# Calculated change in volume per atom, maximum gap near the Fermi level, distance to the site's neighbours and substitution energy of point defects in crystals that contain hafnium

In the unnamed code, with r2SCAN+rVV10, the change in volume per atom, maximum gap near the Fermi level, distance to the site's neighbours and substitution energy were calculated for 8 point defects in crystals that contain hafnium, and the table reports the results.

```json
[
  {"crystal": "Hf2PtS6", "crystal structure": "P-3m1", "defect": "I-doped, cell of 36 atoms", "change in volume (%)": 2.10, "max. gap near the Fermi level (eV)": 0.84, "mean distance to neighbours (Å)": 2.927, "substitution energy (eV)": 1.13},
  {"crystal": "Hf3N4", "crystal structure": "I-43d", "defect": "Ir-doped, cell of 28 atoms", "change in volume (%)": 0.86, "max. gap near the Fermi level (eV)": 0.46, "mean distance to neighbours (Å)": 2.307, "substitution energy (eV)": 7.54},
  {"crystal": "HfPtSn2S8", "crystal structure": "P3m1", "defect": "Se-doped, cell of 36 atoms", "change in volume (%)": 0.69, "max. gap near the Fermi level (eV)": 1.03, "mean distance to neighbours (Å)": 2.667, "substitution energy (eV)": 0.31},
  {"crystal": "HfSiC2", "crystal structure": "P3m1", "defect": "Ga-doped, cell of 72 atoms", "change in volume (%)": 0.40, "max. gap near the Fermi level (eV)": 1.38, "mean distance to neighbours (Å)": 2.110, "substitution energy (eV)": 1.84},
  {"crystal": "HfCu2Se3", "crystal structure": "C2/m", "defect": "Cl-doped, cell of 24 atoms", "change in volume (%)": 0.08, "max. gap near the Fermi level (eV)": 0.76, "mean distance to neighbours (Å)": 2.854, "substitution energy (eV)": 0.79},
  {"crystal": "HfS2", "crystal structure": "CdI2 type", "defect": "Cl-doped, cell of 27 atoms", "change in volume (%)": -0.27, "max. gap near the Fermi level (eV)": 1.45, "mean distance to neighbours (Å)": 2.679, "substitution energy (eV)": -0.04},
  {"crystal": "BaHfN2", "crystal structure": "P4/nmm", "defect": "Ta-doped, cell of 32 atoms", "change in volume (%)": -0.78, "max. gap near the Fermi level (eV)": 1.25, "mean distance to neighbours (Å)": 2.064, "substitution energy (eV)": 1.50},
  {"crystal": "Ba3HfTi2O9", "crystal structure": "Pmm2", "defect": "Sr-doped, cell of 30 atoms", "change in volume (%)": -1.29, "max. gap near the Fermi level (eV)": 2.63, "mean distance to neighbours (Å)": 2.852, "substitution energy (eV)": 0.05}
]
```

Among these crystals, Sr-doped Ba3HfTi2O9 has the largest maximum gap near the Fermi level, at 2.63 eV, while Ir-doped Hf3N4 has the smallest, at 0.46 eV. Where the change in volume per atom is larger, the maximum gap near the Fermi level is usually smaller. With a change in volume per atom of 0.69 %, Se-doped HfPtSn2S8 exceeds Cl-doped HfCu2Se3 (0.08 %) in this respect, yet the maximum gap near the Fermi level of Se-doped HfPtSn2S8, 1.03 eV, is larger than that of Cl-doped HfCu2Se3, 0.76 eV.